For 9 films that contain yttrium, the ionisation energy and minimum direct gap are given in the following table. The values were obtained from calculations with PBEsol in VASP. For the relaxation of the crystal structures, which was done before these calculations, PBE had been used.

```
crystal,crystal structure,film,ionisation energy (eV),minimum direct gap (eV)
YClO(100),P4/nmm,9.8 Å,5.99,4.56
YTaO4(010),P2/c,16.6 Å,7.56,4.21
YNbO4(001),P2/c,10.6 Å,7.24,3.54
YScO3(11-20),P3m1,3.5 Å,5.07,3.42
KYS2(11-20),R-3m,4.1 Å,5.36,3.00
Y2O3(0001),R-3c,12.7 Å,3.49,2.48
YAl2InN4(11-20),P3m1,8.5 Å,4.43,1.30
YAl3N4(100),C2/m,19.8 Å,3.69,1.21
YN(001),rock salt,9.8 Å,3.25,0.20
```

For YTaO4(010), the ionisation energy is highest in the table, at 7.56 eV. For YN(001), it is lowest, at 3.25 eV. In general, the ionisation energy tends to be higher where the minimum direct gap is larger. This is a tendency, not a strict rule. An exception to this tendency is formed by YClO(100) and YTaO4(010). The minimum direct gap of YClO(100) is larger (4.56 eV against 4.21 eV), yet its ionisation energy (5.99 eV) is lower than that of YTaO4(010) (7.56 eV). The table can be split into the 3 crystals that contain nitrogen and the rest. The mean ionisation energy is 3.79 eV for the first group and 5.79 eV for the second.